## Calculated maximum gap near the Fermi level and substitution energy for nitrogen-doped crystals

For each of 11 nitrogen-doped crystals, the maximum gap near the Fermi level and substitution energy were calculated with PBEsol, using VASP 6.6.1, and are entered in the table.

```
crystal    crystal structure                                                               defect  max. gap near the Fermi level (eV)  substitution energy (eV)
SiSn3O8                 Cmmm                                            N-doped, cell of 24 atoms                                 1.0                      4.34
LaScTa2O8                 Cm                                            N-doped, cell of 24 atoms                                 2.6                      5.15
PtSnS                  P2_13                                            N-doped, cell of 24 atoms                                 0.5                      3.35
Al2CS                    R3m                                            N-doped, cell of 28 atoms                                 1.0                     −2.08
La2O3                  P-3m1    N-doped, −1% biaxial strain in the (0001) plane, cell of 30 atoms                                 2.7                      5.36
TiSiC2                  P3m1  N-doped, −1.5% biaxial strain in the (0001) plane, cell of 32 atoms                                 0.9                     −2.76
Mg2ZnO3                 Immm                                            N-doped, cell of 30 atoms                                 2.4                      5.29
LiTaO3                  Cmcm                                            N-doped, cell of 30 atoms                                 2.3                      5.33
Ca2GeO4               P2_1/c                                            N-doped, cell of 28 atoms                                 2.8                      5.29
RuS2                    Pa-3                                            N-doped, cell of 24 atoms                                 0.5                      3.11
RbLaTiO4                I4mm                                            N-doped, cell of 35 atoms                                 2.1                      5.76
```

Most crystals with a higher substitution energy have a larger maximum gap near the Fermi level too, but the trend is not strict. The trend fails for N-doped RbLaTiO4 and N-doped Ca2GeO4. Although the substitution energy of N-doped RbLaTiO4 is higher (5.76 eV, against 5.29 eV), its maximum gap near the Fermi level is smaller, at 2.1 eV against 2.8 eV. N-doped PtSnS and N-doped Al2CS also go against the trend. N-doped PtSnS has the higher substitution energy (3.35 eV against −2.08 eV), yet its maximum gap near the Fermi level is smaller (0.5 eV against 1.0 eV). The 7 crystals that contain oxygen have a mean maximum gap near the Fermi level of 2.3 eV, the others one of 0.7 eV. Defects are neutral. Energies refer to atoms exchanged with the pure elements.